# The Fermi velocity and density of states near the Fermi level of crystals of the NiAs type

In this example, VASP 6.6.1 and LDA were used to calculate the Fermi velocity and density of states near the Fermi level for 7 crystals of the NiAs type, and the results are collected in the table below. For the geometry, the structures were taken as relaxed earlier with PBE. The column with the mean atomic mass is worked out from the formula and is not an output of the calculations.

| crystal | mean Fermi velocity (×10⁵ m/s) | mean atomic mass (u) | DOS within 0.2 eV of the Fermi level (states/eV per atom) |
|---|---|---|---|
| FeO | 1.771 | 36 | 0.866 |
| CuSe | 5.428 | 71 | 0.637 |
| NiAs | 5.303 | 67 | 0.600 |
| PtPb | 7.448 | 201 | 0.525 |
| GaSn | 10.925 | 94 | 0.486 |
| GaSe | 7.992 | 74 | 0.299 |
| TaN | 4.781 | 97 | 0.262 |

The highest density of states near the Fermi level belongs to FeO, at 0.866 states/eV per atom. At the other end sits TaN, whose density of states near the Fermi level of 0.262 states/eV per atom is the lowest in the table. Next, compare density of states near the Fermi level and mean atomic mass. In this table, a higher density of states near the Fermi level usually goes along with a lower mean atomic mass. Exceptions do occur, such as PtPb compared with GaSe. With 0.525 states/eV per atom against 0.299 states/eV per atom, PtPb has the higher density of states near the Fermi level, but its mean atomic mass (201 u) is higher than that of GaSe (74 u).